# Crystals of two elements: density of states near the Fermi level and Fermi velocity

Using GPAW at the r2SCAN level, we obtain the density of states near the Fermi level and Fermi velocity for 13 crystals of two elements. The table below summarizes them. We derive the mean atomic mass from the formula alone, not from the calculations.

| crystal | structure | DOS within 0.2 eV of the Fermi level (states/eV per atom) | mean Fermi velocity (×10⁵ m/s) | mean atomic mass (u) |
|---|---|---|---|---|
| CsO2 | I4/mmm | 2.3 | 0.93 | 54.97 |
| TiAl2 | Immm | 0.9 | 3.49 | 33.94 |
| NiIr2 | Immm | 1.1 | 3.84 | 147.71 |
| Fe3Si | Fm-3m | 0.7 | 4.08 | 48.91 |
| ZnIr | CsCl type | 0.8 | 4.99 | 128.80 |
| TaS | I4_1md | 0.5 | 5.36 | 106.50 |
| PdSe | zinc blende | 0.9 | 6.42 | 92.70 |
| YGa2 | P6/mmm | 0.4 | 6.96 | 76.12 |
| IrAs | NiAs type | 0.5 | 7.28 | 133.57 |
| Li2Pt | P6/mmm | 0.2 | 8.78 | 69.65 |
| InS | CsCl type | 0.2 | 11.29 | 73.44 |
| Zn2Sn | antifluorite | 0.2 | 11.79 | 83.16 |
| Zn3Sn | I4/mmm | 0.3 | 14.69 | 78.71 |

For the Fermi velocity, Zn3Sn marks the upper end of the table at 14.69 ×10⁵ m/s, and CsO2 marks the lower end at 0.93 ×10⁵ m/s. On the whole, the Fermi velocity falls as the density of states near the Fermi level rises, although the trend admits exceptions. One exception concerns PdSe and Fe3Si: PdSe has the higher density of states near the Fermi level, 0.9 states/eV per atom compared with 0.7 states/eV per atom, but its Fermi velocity, 6.42 ×10⁵ m/s, is higher than the 4.08 ×10⁵ m/s of Fe3Si.